# Crystals that contain europium, computed maximum atomic spin moments

The table lists maximum atomic spin moments for 14 crystals that contain europium, calculated with r2SCAN in the unnamed code. Geometry came from a prior PBEsol relaxation. The mean atomic mass column comes from the chemical formula, not from the calculations.

| crystal | max. spin moment of an atom (μB) | mean atomic mass (u) |
|---|---|---|
| EuZrC4 (C2/m) | 6.450 | 48.5 |
| KEuHfNbO6 (P4/nmm) | 6.736 | 55.8 |
| EuZn2P2 (P-3m1) | 6.750 | 68.9 |
| Eu3Zn6As4P2 (C2/m) | 6.786 | 80.7 |
| EuFe2As2 (I4/mmm) | 6.730 | 82.7 |
| EuMnCoAs2 (I-4m2) | 6.766 | 83.1 |
| EuO (rock salt) | 6.610 | 84.0 |
| EuZn2As2 (P-3m1) | 6.801 | 86.5 |
| EuAlGa2Pt (Imm2) | 6.721 | 102.7 |
| EuAlPtGe2 (Imm2) | 6.739 | 103.9 |
| EuIn2As2 (P6_3/mmc) | 6.838 | 106.3 |
| SrEu (Cmmm) | 7.296 | 119.8 |
| Eu6ZnIn (P-6m2) | 7.163 | 136.5 |
| EuIn2Bi2 (P-3m1) | 6.964 | 159.9 |

Maximum atomic spin moment ranges from 6.450 μB for EuZrC4 to 7.296 μB for SrEu. Mean atomic mass and maximum atomic spin moment tend to rise together: where mean atomic mass is higher, maximum atomic spin moment is usually larger. EuAlGa2Pt and Eu3Zn6As4P2 go against this tendency. EuAlGa2Pt has the higher mean atomic mass (102.7 u against 80.7 u), yet its maximum atomic spin moment is smaller: 6.721 μB against 6.786 μB. For the 3 crystals that contain indium, the mean maximum atomic spin moment comes to 6.988 μB. The other crystals give 6.762 μB.